### Point defects in crystals that contain palladium and their calculated change in volume per atom and distance to the site's neighbours

For 9 point defects in crystals that contain palladium, the table gives the change in volume per atom and distance to the site's neighbours. These are calculated values, obtained with SevenNet-l3i5 in SevenNet.

| crystal | crystal structure | defect | change in volume (%) | mean distance to neighbours (Å) |
|---|---|---|---|---|
| PdPt | P4/mmm | 25% Fe, −0.75% biaxial strain in the (001) plane | -1.9 | 2.78 |
| NbCuPd6 | P4/mmm | Fe-doped, cell of 32 atoms | -0.2 | 2.78 |
| In2Au3Pd6Bi | I4/mmm | Mg-doped, cell of 24 atoms | 0.1 | 2.98 |
| CoPdSO | R3m | F-doped, cell of 28 atoms | 0.2 | 2.22 |
| FePd | R-3m | 6.25% Mn | 0.2 | 2.69 |
| Cu2PdO4 | I4_1/a | N-doped, cell of 28 atoms | 0.5 | 1.97 |
| PdPtSi | I-4m2 | Al-doped, cell of 24 atoms | 0.6 | 2.54 |
| Li2PdP2O7 | Imma | F-doped, cell of 24 atoms | 2.2 | 1.81 |
| SrPd3O4 | Pm-3n | P-doped, cell of 32 atoms | 2.5 | 2.18 |

- The distance to the site's neighbours ranges from 1.81 Å for F-doped Li2PdP2O7 up to 2.98 Å for Mg-doped In2Au3Pd6Bi.
- On the whole, the distance to the site's neighbours is smaller where the change in volume per atom is larger, although this is a tendency and not a strict rule.
- One exception: Mg-doped In2Au3Pd6Bi has a larger change in volume per atom than PdPt with 25% Fe (0.1 % against -1.9 %), while its distance to the site's neighbours is larger (2.98 Å against 2.78 Å).
- Of the crystals in the table, 4 contain oxygen. Their mean distance to the site's neighbours is 2.04 Å, while that of the others is 2.75 Å.